# Calculated mean nearest-neighbour distance, formation energy and density for crystals that contain titanium

We calculated the mean nearest-neighbour distance, formation energy and density of 8 crystals that contain titanium with HSE06, using the unnamed plane-wave code. The results are collected in the table. The mean atomic mass in the table was taken from the formula, not calculated.

<table>
<tr><th>crystal</th><th>structure</th><th>mean nearest-neighbour distance (Å)</th><th>formation energy (eV/atom)</th><th>mean atomic mass (u)</th><th>density (g/cm³)</th></tr>
<tr><td>ZrHfTiAlN</td><td>Pmma</td><td>2.311</td><td>−1.0374</td><td>72</td><td>7.49</td></tr>
<tr><td>Ti6TaCu4Mo</td><td>I4/mmm</td><td>2.687</td><td>0.0473</td><td>68</td><td>7.42</td></tr>
<tr><td>Ti2Nb</td><td>Cmcm</td><td>2.756</td><td>0.1075</td><td>63</td><td>5.97</td></tr>
<tr><td>Ti5Cu3</td><td>P4/mmm</td><td>2.709</td><td>−0.0604</td><td>54</td><td>5.92</td></tr>
<tr><td>TiAl3Ni2</td><td>P-3m1</td><td>2.496</td><td>−0.5366</td><td>41</td><td>5.09</td></tr>
<tr><td>TiAl5Co</td><td>P4/mmm</td><td>2.507</td><td>−0.3993</td><td>35</td><td>3.83</td></tr>
<tr><td>TiC</td><td>WC type</td><td>2.200</td><td>−0.2493</td><td>30</td><td>4.69</td></tr>
<tr><td>MgTi2O5</td><td>Cmcm</td><td>1.879</td><td>−3.1576</td><td>25</td><td>3.68</td></tr>
</table>

As a tendency, a larger mean nearest-neighbour distance went with a higher formation energy in this table. Comparing TiAl3Ni2 with TiC gave an exception. TiAl3Ni2 had a larger mean nearest-neighbour distance, 2.496 Å against 2.200 Å, and still a formation energy that was lower, −0.5366 eV/atom against −0.2493 eV/atom.